## Calculated change in volume per atom and distance to the site's neighbours for point defects in crystals that contain cadmium

Listed below are 7 point defects in crystals that contain cadmium with their change in volume per atom and distance to the site's neighbours, as calculated with PW91 in SIESTA.

```
crystal     crystal structure                      defect  change in volume (%)  mean distance to neighbours (Å)
Cd2SeS                   P3m1                    16.7% Ag                  -1.4                             2.64
Cd2As2O7                 C2/m   N-doped, cell of 33 atoms                   0.1                             1.81
ZnCdO2                   P3m1  Fe-doped, cell of 36 atoms                   0.4                             1.96
MgZn2Cd3S6               P3m1  Li-doped, cell of 36 atoms                  -1.5                             2.40
CdZnS2                   P3m1  Al-doped, cell of 36 atoms                   1.4                             2.38
Li2ZnCdP2                 R3m                    14.3% Bi                   2.5                             3.00
CdPb3S4                  Pmmm                    16.7% Sb                  -1.3                             2.84
```

No clear relation between the distance to the site's neighbours and the change in volume per atom appeared in this table. For Li-doped MgZn2Cd3S6 the distance to the site's neighbours came to 2.40 Å and for Al-doped CdZnS2 to 2.38 Å, almost the same, yet the change in volume per atom was -1.5 % for Li-doped MgZn2Cd3S6 and 1.4 % for Al-doped CdZnS2. The distance to the site's neighbours ranged from 1.81 Å for N-doped Cd2As2O7 to 3.00 Å for Li2ZnCdP2 with 14.3% Bi.